Using Quantum ESPRESSO at the PBEsol level, we have calculated the densities of states near the Fermi level of 13 crystals that contain ruthenium. The results are collected in the table below. Values of the mean atomic mass are derived from the formula rather than from the calculations.

```
crystal    structure  DOS within 0.2 eV of the Fermi level (states/eV per atom)  mean atomic mass (u)
Al3CoRhRu       Amm2                                                        0.3                    57
Al3CuRu2      P4/mmm                                                        0.4                    58
V3Ru           Fm-3m                                                        0.6                    63
RuWN2       P6_3/mmc                                                        0.7                    78
Ru3Mo3P2          Pm                                                        0.7                    82
MnRu3       P6_3/mmc                                                        0.9                    90
RuMo         WC type                                                        0.9                    99
RuMo            R-3m                                                        1.0                    99
AgRu3           Cmmm                                                        1.3                   103
NiPtRu6        P-6m2                                                        1.2                   108
NbCoIrRu        Pmmm                                                        0.8                   111
TaGaRu2      Heusler                                                        0.1                   113
HfInIrRu       F-43m                                                        0.1                   147
```

For the crystals listed, knowledge of the mean atomic mass gives little indication of the density of states near the Fermi level. For NbCoIrRu and TaGaRu2, the mean atomic mass differs only slightly (111 u versus 113 u), while the density of states near the Fermi level differs clearly (0.8 states/eV per atom versus 0.1 states/eV per atom).

It should be borne in mind that such calculations cannot show whether every crystal considered here can be made, and some are purely hypothetical.